# Table of substitution energy, change in volume per atom and distance to the site's neighbours for lanthanum-doped crystals

We calculate the substitution energy, change in volume per atom and distance to the site's neighbours of 16 lanthanum-doped crystals with PET-MAD-S 1.6 in UPET, and the table below gives the results.

| crystal | crystal structure | defect | substitution energy (eV) | change in volume (%) | mean distance to neighbours (Å) |
|---|---|---|---|---|---|
| HfB2 | P6/mmm | La-doped, cell of 54 atoms | 4.19 | 2.478 | 2.600 |
| MoP | WC type | La-doped, cell of 36 atoms | 2.10 | 3.725 | 2.658 |
| YB2 | P6/mmm | La-doped, cell of 24 atoms | 1.33 | 1.848 | 2.805 |
| CaLi2 | cubic Laves | La-doped, cell of 24 atoms | 0.42 | -1.084 | 3.661 |
| Y5Ir3 | P4/ncc | La-doped, cell of 32 atoms | 0.38 | 0.578 | 3.161 |
| Ba3SrS4 | Pm-3m | La-doped, cell of 32 atoms | 0.06 | -0.383 | 2.988 |
| ThPdSn | half-Heusler | La-doped, cell of 24 atoms | 0.02 | 0.284 | 2.987 |
| BaSi2 | P4_332 | La-doped, cell of 24 atoms | -0.10 | -1.987 | 3.292 |
| YSb | rock salt | La-doped, cell of 32 atoms | -0.12 | 1.183 | 3.173 |
| SrGe2 | CdI2 type | La-doped, cell of 27 atoms | -0.15 | -0.381 | 3.131 |
| Ba3P4 | Fdd2 | La-doped, cell of 28 atoms | -0.27 | -1.968 | 3.161 |
| WN | WC type | La-doped, cell of 36 atoms | -0.61 | 5.545 | 2.439 |
| SrPt2Si | P6_222 | La-doped, cell of 36 atoms | -0.72 | -0.032 | 3.517 |
| SrB6 | Pm-3m | La-doped, cell of 56 atoms | -0.77 | 0.093 | 3.081 |
| SrSi2 | I4_1/amd | La-doped, cell of 30 atoms | -0.90 | -0.843 | 3.289 |
| RbCu4S3 | P4/mmm | La-doped, cell of 32 atoms | -1.95 | -5.169 | 3.537 |

Crystals with a larger change in volume per atom mostly have a smaller distance to the site's neighbours. La-doped YSb and La-doped Ba3SrS4 go against this tendency: La-doped YSb has the larger change in volume per atom (1.183 % against -0.383 %), yet its distance to the site's neighbours is larger, 3.173 Å against 2.988 Å. Among the crystals that contain silicon, 3 in all, the mean distance to the site's neighbours is 3.366 Å. For the rest it is 3.029 Å. The distance to the site's neighbours ranges from 2.439 Å for La-doped WN to 3.661 Å for La-doped CaLi2. The defects carry no charge, and the energies assume exchange of atoms with the pure elements.